# Calculated Young's modulus and volume per atom of crystals of space group Pm

This section turns to 14 crystals of space group Pm, whose Young's modulus and volume per atom were computed with GFN1-xTB as implemented in tblite and are listed in the table that follows.

```
crystal,Young's modulus (GPa),volume per atom (Å³)
Si2PbN4,147.9,12.724
AlGaAsP,85.6,22.205
Ga5InSbAs2P3,80.0,24.157
AlGa2BAs4,92.7,20.319
Al8As5P3,81.9,21.509
HfSi5C6,235.9,12.020
Al2GaInP4,86.5,22.729
Si5Ge3SnC3,121.2,17.152
AlGa3As2P2,84.7,22.713
AlGa5As5N,77.5,21.468
Ga8Sb2As3P3,76.0,24.583
Nb2Mo2Se3S3,99.1,18.125
ZrSi4GeN8,129.5,11.967
Si5SnC6,307.8,11.544
```

Within this set, Ga8Sb2As3P3 has the largest volume per atom, at 24.583 Å³, whereas Si5SnC6 has the smallest volume per atom, at 11.544 Å³. As a rough tendency, rather than a strict rule, the Young's modulus is lower for those crystals whose volume per atom is larger. An exception can be seen in Al2GaInP4 compared with AlGa5As5N, since Al2GaInP4 has a larger volume per atom (22.729 Å³ as opposed to 21.468 Å³) but a higher Young's modulus (86.5 GPa as opposed to 77.5 GPa). HfSi5C6 and ZrSi4GeN8 have nearly the same volume per atom, 12.020 Å³ and 11.967 Å³, yet their values of Young's modulus differ clearly, at 235.9 GPa and 129.5 GPa. Whether all of these crystals can be prepared is not something these calculations reveal, and several of them exist so far only on paper.